### Crystals that contain barium: mean nearest-neighbour distance, band gap and density

Below you'll find the mean nearest-neighbour distance, band gap and density of 10 crystals that contain barium. Everything was calculated in GPAW at the PBE+D3 level. The mean atomic mass is fixed by the formula alone and isn't an output of the calculations.

```
crystal,structure,mean nearest-neighbour distance (Å),band gap (eV),mean atomic mass (u),density (g/cm³)
BaSrF4,P4/mmm,2.575,6.5,50.2,4.6
BaLiGaP2,I-4m2,2.654,0.5,55.2,4.3
BaSrCl2F2,Imma,2.754,5.7,55.6,4.2
BaClF,P4/nmm,2.855,5.4,63.9,4.5
BaSi,Cmcm,2.933,0.0,82.7,4.5
BaS,NiAs type,3.209,2.3,84.7,4.3
BaGe,Cmcm,3.040,0.0,105.0,5.4
BaSn,Cmcm,3.306,0.0,128.0,5.4
CsBaI3,cubic perovskite,3.606,3.6,130.2,3.7
BaHg,CsCl type,3.594,0.0,169.0,7.8
```

CsBaI3 has the largest mean nearest-neighbour distance here, 3.606 Å. At the other end is BaSrF4, with 2.575 Å. Roughly speaking, crystals with a higher mean atomic mass tend to have a larger mean nearest-neighbour distance too. It doesn't hold for BaGe compared with BaS. Its mean atomic mass is higher (105.0 u against 84.7 u), yet its mean nearest-neighbour distance, at 3.040 Å, is smaller than that of BaS, at 3.209 Å.